**Computed formation energy and mean nearest-neighbour distance across crystals that contain indium**

For 17 crystals that contain indium, the formation energy and mean nearest-neighbour distance were calculated with AM05 using SIESTA 5.4.2. The results are given below. The results do not indicate which of these crystals can actually be made. Some of them have so far only been proposed on paper.

```json
[
  {"crystal": "YHf2InO7", "structure": "C2", "formation energy (eV/atom)": -3.04, "mean nearest-neighbour distance (Å)": 2.00},
  {"crystal": "Sc2GaInO6", "structure": "R-3", "formation energy (eV/atom)": -2.55, "mean nearest-neighbour distance (Å)": 2.05},
  {"crystal": "ScInO3", "structure": "R-3", "formation energy (eV/atom)": -2.48, "mean nearest-neighbour distance (Å)": 2.07},
  {"crystal": "Y2Sc2InN5", "structure": "R3m", "formation energy (eV/atom)": -1.61, "mean nearest-neighbour distance (Å)": 2.32},
  {"crystal": "TaInS2", "structure": "P-6m2", "formation energy (eV/atom)": -0.99, "mean nearest-neighbour distance (Å)": 2.55},
  {"crystal": "Ga2InN3", "structure": "R3", "formation energy (eV/atom)": -0.43, "mean nearest-neighbour distance (Å)": 1.99},
  {"crystal": "In2CuAgSe2S2", "structure": "C2", "formation energy (eV/atom)": -0.39, "mean nearest-neighbour distance (Å)": 2.42},
  {"crystal": "GaIn5As6", "structure": "Cm", "formation energy (eV/atom)": -0.23, "mean nearest-neighbour distance (Å)": 2.59},
  {"crystal": "La6InCdC2", "structure": "P4/mmm", "formation energy (eV/atom)": -0.22, "mean nearest-neighbour distance (Å)": 2.81},
  {"crystal": "Al2In3BAs6", "structure": "Cm", "formation energy (eV/atom)": -0.13, "mean nearest-neighbour distance (Å)": 2.39},
  {"crystal": "In4Sb2AsP", "structure": "Pm", "formation energy (eV/atom)": -0.13, "mean nearest-neighbour distance (Å)": 2.66},
  {"crystal": "Al2GaInSb4", "structure": "P-4m2", "formation energy (eV/atom)": -0.10, "mean nearest-neighbour distance (Å)": 2.70},
  {"crystal": "InSn3", "structure": "I-42d", "formation energy (eV/atom)": 0.01, "mean nearest-neighbour distance (Å)": 3.03},
  {"crystal": "GaInAg9Bi", "structure": "P3m1", "formation energy (eV/atom)": 0.02, "mean nearest-neighbour distance (Å)": 2.88},
  {"crystal": "In3Ag", "structure": "P-3m1", "formation energy (eV/atom)": 0.05, "mean nearest-neighbour distance (Å)": 3.03},
  {"crystal": "GaIn10Ge", "structure": "C2", "formation energy (eV/atom)": 0.05, "mean nearest-neighbour distance (Å)": 3.21},
  {"crystal": "InBSb2", "structure": "Cm", "formation energy (eV/atom)": 0.50, "mean nearest-neighbour distance (Å)": 2.34}
]
```

InBSb2 shows the highest formation energy, 0.50 eV/atom, while YHf2InO7 shows the lowest formation energy, -3.04 eV/atom. Crystals with a higher formation energy tend to have a larger mean nearest-neighbour distance.

InBSb2 and La6InCdC2 run against this tendency: InBSb2 has the higher formation energy (0.50 eV/atom against -0.22 eV/atom), yet its mean nearest-neighbour distance is smaller (2.34 Å against 2.81 Å). The 3 crystals that contain oxygen have a mean formation energy of -2.69 eV/atom, the others one of -0.26 eV/atom.